Calculated with vdW-DF-cx in SIESTA: maximum atomic spin moments for 11 crystals of four elements. Structures were relaxed beforehand with rev-vdW-DF2. The mean atomic mass is fixed by the formula and is not a result of the runs.

```
crystal	mean atomic mass (u)	max. spin moment of an atom (μB)
Mn2P2Se3S3 (R3)	50	4.21
Mn2As3P2Br3 (P31m)	64	4.06
Mn2As3P2Cl3 (P31m)	50	4.03
MnPtTeS (R3m)	102	3.32
CrPtTeS (R3m)	102	2.81
VWTe3Se (P3m1)	116	0.97
VMoTe2Se2 (P3m1)	93	0.94
VMoSe2S2 (P3m1)	61	0.75
VMoSe2S2 (P-6m2)	61	0.58
WMoBi2Br2 (P-6m2)	143	0.50
TiSiSnC (R3m)	52	0.15
```

Maximum atomic spin moment and mean atomic mass are not clearly related here.